**The band gap and effective electron mass of crystals that contain caesium**

We calculated the band gap and effective electron mass of 6 crystals that contain caesium. The calculations used PBE+D3 and were run in Quantum ESPRESSO 7.5. Before these calculations, the structures had been relaxed with PBE. The mean atomic mass comes from the formula, not from the calculations.

```
crystal            mean atomic mass (u)  band gap (eV)  electron mass (mₑ)
CsSbH2O4 (P2_1)                      40           2.79                0.63
Cs3BrCl2 (P-6m2)                     92           4.36                0.42
Cs2CdHgF6 (Fm-3m)                    69           1.68                0.40
Cs3ClO (P6_3/mmc)                    90           1.78                0.40
Cs6IClO2 (P-6m2)                     99           1.66                0.37
Cs3IO (P6_3/mmc)                    108           1.55                0.34
```

At the top of the range in effective electron mass is CsSbH2O4, with 0.63 mₑ. At the bottom is Cs3IO, with 0.34 mₑ. Crystals with a larger effective electron mass mostly have a larger band gap as well. Compare CsSbH2O4 with Cs3BrCl2. The effective electron mass is 0.63 mₑ for CsSbH2O4 and 0.42 mₑ for Cs3BrCl2. The band gap is 2.79 eV for CsSbH2O4 and 4.36 eV for Cs3BrCl2, so it is smaller for the crystal with the larger effective electron mass.

Calculated with PBE+D3, band gaps tend to fall below measured values.